Results: effective electron mass and band gap for crystals that contain yttrium

This table holds the effective electron mass and band gap of 12 crystals that contain yttrium, calculated with PBEsol in SIESTA 5.4.2. I did not relax the structures with the method used for these numbers. They were relaxed with r2SCAN first. The mean atomic mass needs no calculation beyond the formula itself.

| crystal | structure | mean atomic mass (u) | electron mass (mₑ) | band gap (eV) |
|---|---|---|---|---|
| LaYNb2O8 | P2 | 45 | 1.8 | 3.3 |
| LuYSi2O7 | C2 | 39 | 0.5 | 4.7 |
| LaYAu2O4 | P-3m1 | 86 | 0.5 | 2.8 |
| YGaO3 | Pnma | 41 | 0.5 | 3.9 |
| LuYGe2O7 | C2 | 47 | 0.4 | 3.8 |
| Cs3YBr6 | Fm-3m | 97 | 0.4 | 4.1 |
| Y3AlN4 | Pm | 44 | 0.3 | 1.8 |
| LaYIn2O6 | P3m1 | 55 | 0.3 | 1.5 |
| Y2ScAlN4 | Cm | 38 | 0.3 | 0.5 |
| YAl2Ga3N6 | P-4m2 | 36 | 0.3 | 1.6 |
| Y2ScInN4 | P4mm | 49 | 0.2 | 0.3 |
| YIn4N5 | C2/m | 62 | 0.1 | 0.4 |

LuYSi2O7 has the largest band gap in the table, 4.7 eV, and Y2ScInN4 has the smallest band gap, 0.3 eV. Sorting by effective electron mass roughly sorts by band gap too, since larger effective electron masses tend to come with larger band gaps. An exception is LaYNb2O8: its effective electron mass is larger than that of Cs3YBr6 (1.8 mₑ against 0.4 mₑ), yet its band gap is smaller (3.3 eV against 4.1 eV). I split the table: the 5 crystals that contain nitrogen average 0.9 eV in band gap, the remaining ones 3.4 eV.